Crystals that contain chromium: calculated formation energy, net spin moment per atom and band gap on the k-point mesh

We calculated the formation energy, net spin moment per atom and band gap on the k-point mesh of 7 crystals that contain chromium with PBE+U in VASP. The table gives the values. Zero stands for any gap under 0.1 eV. The mean atomic mass was derived from the formula of each crystal rather than calculated.

```
crystal               formation energy (eV/atom)  net moment per atom (μB)  mean atomic mass (u)  gap on the k-point mesh (eV)
CsCrBeF6 (P2_1/m)                         −3.181                     0.000                  34.2                          3.28
La8Cr2Ni2O17 (C2)                         −3.218                     0.345                  55.3                          3.00
Mg2CrGaO5 (P6_3/mmc)                      −2.609                     0.333                  27.8                          2.53
NaCrAlO4 (P2_13)                          −2.466                     0.286                  23.7                          2.08
Ba3CrRhO6 (R-3c)                          −2.495                     0.000                  60.3                          1.97
Mg2CrPO6 (Cmcm)                           −2.698                     0.000                  22.8                          1.18
CrCoCuO4 (Cmcm)                           −1.375                     0.571                  34.1                          0.00
```

The band gap on the k-point mesh and the formation energy mostly ran in opposite directions: crystals with a larger band gap on the k-point mesh generally showed a lower formation energy. NaCrAlO4 did not follow this tendency. Its band gap on the k-point mesh was larger than that of Mg2CrPO6 (2.08 eV against 1.18 eV), yet its formation energy was higher, at −2.466 eV/atom against −2.698 eV/atom. CsCrBeF6 gave the largest band gap on the k-point mesh of all the crystals listed (3.28 eV), and CrCoCuO4 gave the smallest band gap on the k-point mesh (0.00 eV). We did not determine whether every crystal in the list can be made. Some of them exist only on paper, and calculations of this kind do not decide the question.